Formation energy and lattice parameter a of crystals of space group R3m that contain nitrogen

The table lists the formation energy and lattice parameter a of 8 crystals of space group R3m that contain nitrogen, calculated with SevenNet-0+D3(BJ) in SevenNet.

```json
[
  {"crystal": "Y2ScInN4", "formation energy (eV/atom)": -1.4160, "a (Å)": 3.36},
  {"crystal": "AlGa4N5", "formation energy (eV/atom)": -0.7981, "a (Å)": 3.17},
  {"crystal": "NbSbN2Cl2", "formation energy (eV/atom)": -0.6516, "a (Å)": 3.60},
  {"crystal": "ZnSiN2", "formation energy (eV/atom)": -0.6403, "a (Å)": 3.05},
  {"crystal": "AlGaIn2N4", "formation energy (eV/atom)": -0.4502, "a (Å)": 3.33},
  {"crystal": "AgAsNF", "formation energy (eV/atom)": -0.2560, "a (Å)": 3.01},
  {"crystal": "ZnGeN2", "formation energy (eV/atom)": -0.1641, "a (Å)": 3.19},
  {"crystal": "ZnSnN2", "formation energy (eV/atom)": -0.0114, "a (Å)": 3.39}
]
```

Of all entries, NbSbN2Cl2 has the largest lattice parameter a, at 3.60 Å, while AgAsNF has the smallest, at 3.01 Å. These data show no clear trend of formation energy with lattice parameter a.